This page gathers net spin moments per atom for 15 crystals that contain lithium. None of these numbers are measured. They come from r2SCAN calculations run in VASP 6.6.1. Before running these calculations, we relaxed all structures with PBE+U. The mean atomic mass in the table is not a calculated result. It follows directly from the formula.

```
crystal     structure  mean atomic mass (u)  net moment per atom (μB)
Li2VMn3O8      Cmc2_1                  25.5                     0.857
NaLiMn3O7        Fmmm                  25.6                     0.750
Li14MnFeO9         P1                  14.1                     0.360
Li2CrO3          C2/c                  19.0                     0.333
CaLiCrF6        P-31c                  23.7                     0.333
Li3V6O13         C2/m                  24.3                     0.318
Li2TaNi3O8       R-3m                  35.6                     0.214
Li2FeNiF6         P-1                  24.2                     0.200
LiHfNiO4         Cmcm                  44.0                     0.146
LiV2ZnO6           R3                  27.0                     0.100
Li2MnAs2O7       C2/c                  27.6                     0.000
LiFeP2O7         P2_1                  21.5                     0.000
Li2MnRhF7        Ima2                  27.7                     0.000
Li2GaFeF7        Imma                  24.8                     0.000
Li5V2O6            Cc                  17.9                     0.000
```

In this table there is no clear relation between net spin moment per atom and mean atomic mass.